Calculated band gap and mean nearest-neighbour distance of sheets that contain germanium

For this exercise we took 11 sheets that contain germanium and calculated their band gap and mean nearest-neighbour distance with r2SCAN+D3(BJ), using VASP. The results are in the table.

```
crystal              form  band gap (eV)  mean nearest-neighbour distance (Å)
Si3GeC2O4        2 layers           2.19                                 1.72
GeAs         single layer           1.80                                 2.44
GeSn2S6      single layer           1.65                                 2.46
GeSn3S8      single layer           1.52                                 2.50
GeSnBi4Te8   single layer           0.42                                 3.02
GeSeS        single layer           0.41                                 2.46
GeSnSe3S         2 layers           0.39                                 2.54
GeSnSe4          2 layers           0.34                                 2.60
GeSn2Te6     single layer           0.00                                 2.88
GeTeSe       single layer           0.00                                 2.65
GeSn2Te4Se2  single layer           0.00                                 2.76
```

Next we compared the band gap with the mean nearest-neighbour distance. Crystals with a larger band gap mostly had a smaller mean nearest-neighbour distance, though not in every case. The trend breaks for GeSnBi4Te8 and GeSnSe4. Although the band gap of GeSnBi4Te8 is larger (0.42 eV, compared with 0.34 eV for GeSnSe4), the mean nearest-neighbour distance of GeSnBi4Te8 is larger (3.02 Å, compared with 2.60 Å). The 4 crystals that contain tellurium had a mean band gap of 0.10 eV. For the other crystals the mean was 1.19 eV.